Data on crystals of space group Pmm2 that contain iodine: net spin moment per atom and lattice parameter a

For 10 crystals of space group Pmm2 that contain iodine, the net spin moment per atom and lattice parameter a were calculated with rev-vdW-DF2 using VASP, and the results are given below.

```json
[
  {"crystal": "Cr2TeI2O", "net moment per atom (μB)": 1.01, "a (Å)": 3.4903},
  {"crystal": "Cr2SeI2O", "net moment per atom (μB)": 1.00, "a (Å)": 3.5161},
  {"crystal": "Mn2SeI2O", "net moment per atom (μB)": 1.36, "a (Å)": 3.5227},
  {"crystal": "Cr2SI2O", "net moment per atom (μB)": 1.00, "a (Å)": 3.5535},
  {"crystal": "Cr4S3I4O", "net moment per atom (μB)": 1.00, "a (Å)": 3.6084},
  {"crystal": "Cr2SbIBr2", "net moment per atom (μB)": 1.10, "a (Å)": 3.6154},
  {"crystal": "Cr2PIBr2", "net moment per atom (μB)": 1.00, "a (Å)": 3.6581},
  {"crystal": "Cr2AsIBr2", "net moment per atom (μB)": 1.00, "a (Å)": 3.7068},
  {"crystal": "CrGaS2I2", "net moment per atom (μB)": 0.50, "a (Å)": 3.7268},
  {"crystal": "Co2SeI2O", "net moment per atom (μB)": 0.29, "a (Å)": 3.7620}
]
```

At 3.7620 Å, the lattice parameter a of Co2SeI2O is the largest in the table. The smallest is that of Cr2TeI2O, at 3.4903 Å. The net spin moment per atom and the lattice parameter a tend to move in opposite directions: a larger net spin moment per atom usually goes with a smaller lattice parameter a. Cr2SbIBr2 departs from this pattern relative to Cr2SeI2O. Its net spin moment per atom is larger, 1.10 μB against 1.00 μB, while its lattice parameter a is larger, 3.6154 Å against 3.5161 Å. Mn2SeI2O and Cr2TeI2O also break the tendency: Mn2SeI2O has the larger net spin moment per atom (1.36 μB against 1.01 μB), yet its lattice parameter a is larger (3.5227 Å against 3.4903 Å). Replacing one element with the next of its group changes the lattice parameter a without a steady direction: Cr2PIBr2 3.6581 Å, Cr2AsIBr2 3.7068 Å, Cr2SbIBr2 3.6154 Å. Splitting the table gives a mean lattice parameter a of 3.5755 Å for the 6 crystals that contain oxygen and 3.6768 Å for all others.